**Computed mean nearest-neighbour distance, density and density of states near the Fermi level for crystals of space group Pm-3n**

The mean nearest-neighbour distance, density and density of states near the Fermi level of 15 crystals of space group Pm-3n are listed in the table below. All values were calculated at the r2SCAN-L level with VASP.

```json
[
  {"crystal": "Zr3Sn", "mean nearest-neighbour distance (Å)": 2.90, "density (g/cm³)": 7.3, "DOS within 0.2 eV of the Fermi level (states/eV per atom)": 1.40},
  {"crystal": "Hf3Pt", "mean nearest-neighbour distance (Å)": 2.77, "density (g/cm³)": 15.5, "DOS within 0.2 eV of the Fermi level (states/eV per atom)": 1.11},
  {"crystal": "Nb3Sn", "mean nearest-neighbour distance (Å)": 2.73, "density (g/cm³)": 8.8, "DOS within 0.2 eV of the Fermi level (states/eV per atom)": 1.51},
  {"crystal": "Ta", "mean nearest-neighbour distance (Å)": 2.73, "density (g/cm³)": 16.1, "DOS within 0.2 eV of the Fermi level (states/eV per atom)": 0.83},
  {"crystal": "Ta3Pd", "mean nearest-neighbour distance (Å)": 2.67, "density (g/cm³)": 15.5, "DOS within 0.2 eV of the Fermi level (states/eV per atom)": 1.06},
  {"crystal": "Nb3Pt", "mean nearest-neighbour distance (Å)": 2.67, "density (g/cm³)": 11.3, "DOS within 0.2 eV of the Fermi level (states/eV per atom)": 1.33},
  {"crystal": "Ta3Pt", "mean nearest-neighbour distance (Å)": 2.67, "density (g/cm³)": 17.6, "DOS within 0.2 eV of the Fermi level (states/eV per atom)": 1.16},
  {"crystal": "Ta3Ir", "mean nearest-neighbour distance (Å)": 2.66, "density (g/cm³)": 17.8, "DOS within 0.2 eV of the Fermi level (states/eV per atom)": 0.39},
  {"crystal": "Ta3Rh", "mean nearest-neighbour distance (Å)": 2.66, "density (g/cm³)": 15.6, "DOS within 0.2 eV of the Fermi level (states/eV per atom)": 0.49},
  {"crystal": "Mo3Sn", "mean nearest-neighbour distance (Å)": 2.63, "density (g/cm³)": 10.1, "DOS within 0.2 eV of the Fermi level (states/eV per atom)": 0.60},
  {"crystal": "Re3Sn", "mean nearest-neighbour distance (Å)": 2.60, "density (g/cm³)": 17.4, "DOS within 0.2 eV of the Fermi level (states/eV per atom)": 1.06},
  {"crystal": "PtW3", "mean nearest-neighbour distance (Å)": 2.59, "density (g/cm³)": 19.4, "DOS within 0.2 eV of the Fermi level (states/eV per atom)": 0.93},
  {"crystal": "V", "mean nearest-neighbour distance (Å)": 2.46, "density (g/cm³)": 6.2, "DOS within 0.2 eV of the Fermi level (states/eV per atom)": 1.23},
  {"crystal": "Cr3Rh", "mean nearest-neighbour distance (Å)": 2.37, "density (g/cm³)": 8.8, "DOS within 0.2 eV of the Fermi level (states/eV per atom)": 1.65},
  {"crystal": "Cr3Si", "mean nearest-neighbour distance (Å)": 2.31, "density (g/cm³)": 6.8, "DOS within 0.2 eV of the Fermi level (states/eV per atom)": 0.69}
]
```

The smallest mean nearest-neighbour distance is obtained for Cr3Si, with 2.31 Å, and the largest for Zr3Sn, with 2.90 Å. For the crystals in the table, the density of states near the Fermi level gives no clear indication of the mean nearest-neighbour distance.